## Mean nearest-neighbour distance, formation energy and density of crystals that contain osmium

For 10 crystals that contain osmium, the mean nearest-neighbour distance, formation energy and density were calculated with LDA using SIESTA. The values are given below. Unlike the other columns, the mean atomic mass is taken from the formula rather than from the calculations.

```
crystal,mean nearest-neighbour distance (Å),formation energy (eV/atom),density (g/cm³),mean atomic mass (u)
CoNiOsSi6 (Imm2),2.313,-0.4095,6.6,53
Li3Os4Si3 (C2/m),2.392,-0.1102,12.1,87
OsSi (NiAs type),2.428,-0.0170,12.7,109
OsSi (CsCl type),2.535,-0.3949,14.5,109
OsSi (P6_3/mmc),2.330,0.5312,10.7,109
OsSi (P2_13),2.367,-0.3862,13.7,109
Cd3Os4Si3 (C2/m),2.509,0.0446,13.4,118
FeOs2Sn (Heusler),2.666,0.4998,15.8,139
OsSb2 (Pnnm),2.622,0.0859,11.3,145
Hg3Os4Si3 (C2/m),2.516,0.1026,14.5,145
```

Formation energy and mean atomic mass follow each other loosely: the crystals with a higher formation energy are mostly those with a higher mean atomic mass. An exception is found for OsSi (P6_3/mmc) and OsSb2: OsSi (P6_3/mmc) has the higher formation energy of the two (0.5312 eV/atom against 0.0859 eV/atom), yet its mean atomic mass is lower (109 u against 145 u). A further exception is found for Li3Os4Si3 and OsSi (CsCl type): Li3Os4Si3 has the higher formation energy of the two (-0.1102 eV/atom against -0.3949 eV/atom), yet its mean atomic mass is lower (87 u against 109 u). In terms of formation energy, OsSi (P6_3/mmc) comes out on top with 0.5312 eV/atom, and CoNiOsSi6 at the bottom with -0.4095 eV/atom. LDA usually gives volumes slightly smaller than measured, and so densities slightly too high.